Below, the defect formation energy and maximum shift of a host atom of 13 zirconium interstitials are shown. These values were obtained from MACE-MPA-0 calculations in MACE.

| crystal | crystal structure | defect | defect formation energy (eV) | max. shift of a host atom (Å) |
|---|---|---|---|---|
| ZrP2 | Pnma | Zr interstitial, cell of 25 atoms | 6.797 | 0.40 |
| Ba2ZrSnO6 | P4/mmm | Zr interstitial, cell of 31 atoms | 4.989 | 1.00 |
| Zr3N2 | R-3c | Zr interstitial, cell of 31 atoms | 6.424 | 2.35 |
| Zr3HfO8 | P-42m | Zr interstitial, cell of 25 atoms | 4.532 | 0.25 |
| ZrHfO4 | P-4m2 | Zr interstitial, cell of 25 atoms | 4.851 | 0.29 |
| ZrNbO4 | P-4m2 | Zr interstitial, cell of 25 atoms | 1.936 | 5.44 |
| ZrHfSO3 | Pmm2 | Zr interstitial, cell of 25 atoms | 0.037 | 0.55 |
| Zr2HfTiO8 | I-4 | Zr interstitial, cell of 25 atoms | 2.025 | 0.59 |
| ZrTiSi4 | Amm2 | Zr interstitial, cell of 31 atoms | 3.642 | 4.00 |
| ZrC | rock salt | Zr interstitial, cell of 55 atoms | 9.475 | 0.44 |
| Zr4WC5 | R-3m | Zr interstitial, cell of 31 atoms | 5.296 | 1.50 |
| ZrTiPb2O6 | I4mm | Zr interstitial, cell of 31 atoms | 0.761 | 1.14 |
| ZrHf3O8 | Pmm2 | Zr interstitial, cell of 25 atoms | 4.909 | 0.44 |

The defect formation energy ranges from 0.037 eV for the Zr interstitial in ZrHfSO3 to 9.475 eV for the Zr interstitial in ZrC. No clear tendency links the defect formation energy to the maximum shift of a host atom in these data. All defects are taken as neutral, and their energies refer to atoms exchanged with the pure elements.